# Table of bulk modulus and net spin moment per atom for crystals of three elements

For 7 crystals of three elements, the bulk modulus and net spin moment per atom were calculated with PBE, using the unnamed plane-wave code, and are given below.

```
crystal	bulk modulus (GPa)	net moment per atom (μB)
CaMnS2 (I4_1/amd)	66.25	0.0
CaMnSe2 (I4_1/amd)	56.31	0.0
Ti2MnCo (P4/mmm)	177.55	0.0
NbVSe4 (Pmma)	34.83	0.3
AlGaFe2 (P4/mmm)	176.81	0.4
Be3CoO4 (I-42m)	186.46	0.4
MnPtF6 (R-3)	23.60	0.6
```

Within this table, no clear connection was found between the bulk modulus of a crystal and its net spin moment per atom. Although Ti2MnCo and AlGaFe2 were almost equal in bulk modulus (177.55 GPa and 176.81 GPa), their net spin moment per atom was not: 0.0 μB for Ti2MnCo and 0.4 μB for AlGaFe2.